## Crystals that contain sulfur: calculated mean nearest-neighbour distance and Young's modulus

The table below lists the mean nearest-neighbour distance and Young's modulus of 7 crystals that contain sulfur, all calculated with PBEsol in the unnamed code.

| crystal | mean nearest-neighbour distance (Å) | Young's modulus (GPa) |
|---|---|---|
| BeCu2SiSeS3 (Cm) | 2.178 | 106.85 |
| BaTiS4 (C2/c) | 2.319 | 33.66 |
| Zn2CdHgSe2S2 (Pm) | 2.417 | 57.26 |
| MgVS2 (C2/m) | 2.493 | 135.62 |
| La2HSeSF (P3m1) | 2.595 | 126.52 |
| Zn5Hg2Te6S (R3m) | 2.603 | 51.84 |
| Hg4Se3S (P3m1) | 2.613 | 39.08 |

The values did not reveal any clear link between the mean nearest-neighbour distance and the Young's modulus. With a mean nearest-neighbour distance of 2.595 Å for La2HSeSF and 2.603 Å for Zn5Hg2Te6S, the two crystals were close in mean nearest-neighbour distance, yet their Young's modulus came out clearly apart, at 126.52 GPa and 51.84 GPa.